Computed ionisation energy and band gap for films with (010) faces

Listed here are 10 films with (010) faces with their ionisation energy and band gap, calculated with HSEsol in VASP 6.6.1. Structural relaxation had been done with PBEsol before these calculations.

| crystal | crystal structure | film | ionisation energy (eV) | band gap (eV) |
|---|---|---|---|---|
| AlGa2SbAs2(010) | Imm2 | 6.2 Å | 5.245 | 0.47 |
| Sn2Sb2Te5(010) | Cm | 6.2 Å | 4.590 | 0.78 |
| Ge4SnTe5(010) | Cm | 8.4 Å | 4.849 | 0.87 |
| Ge2SeS(010) | Cm | 9.6 Å | 4.976 | 0.95 |
| Pb2TeS(010) | – | 8 Å, S at the surface | 5.161 | 0.96 |
| InTe(010) | C2/m | 8.9 Å | 5.363 | 1.01 |
| Al3SbAs2(010) | Imm2 | 18.6 Å | 5.329 | 1.09 |
| GaIn3N4(010) | Cm | 3.4 Å | 6.107 | 2.17 |
| TiSiN2O(010) | Cc | 5.8 Å | 6.101 | 3.21 |
| HfO2(010) | P2_12_12 | 10.3 Å | 5.259 | 3.65 |

The ionisation energy is highest for GaIn3N4(010) and lowest for Sn2Sb2Te5(010). Crystals with a higher ionisation energy mostly have a larger band gap as well. For AlGa2SbAs2(010) and Ge4SnTe5(010) the order is not as expected. AlGa2SbAs2(010) has a higher ionisation energy (5.245 eV against 4.849 eV) and a smaller band gap (0.47 eV against 0.87 eV). The 4 crystals that contain tellurium have a mean ionisation energy of 4.991 eV. The others have a mean of 5.503 eV.